HSEsol calculations in VASP give the ionisation energy and band gap of the 9 films that contain antimony listed here. The crystal structures come from an earlier relaxation with PBEsol.

```
crystal,crystal structure,film,ionisation energy (eV),band gap (eV)
Al2SbP(11-20),P3m1,4.1 Å,5.99,2.3
Sb2TeSeS(010),P2_1/m,4.1 Å,5.84,2.3
Ga4InSbAs4(11-20),R3m,4.1 Å,5.57,2.1
In20Sb2As3P15(11-20),–,"10 Å, Sb at the surface",5.44,1.4
AlSb(110),zinc blende,8.7 Å,5.36,1.3
GaInSb2(11-20),P3m1,6.7 Å,5.35,1.0
AlIn2Sb2As(11-20),P3m1,11.1 Å,5.25,1.2
InSb(10-10),–,"12 Å, Sb at the surface",4.97,1.2
BiSb(11-20),R3m,8.9 Å,4.60,0.3
```

Of all entries, Al2SbP(11-20) has the highest ionisation energy (5.99 eV) and BiSb(11-20) the lowest (4.60 eV). A larger band gap tends to go with a higher ionisation energy. InSb(10-10) and GaInSb2(11-20) run against this: InSb(10-10) has the larger band gap (1.2 eV against 1.0 eV), yet its ionisation energy is lower (4.97 eV against 5.35 eV).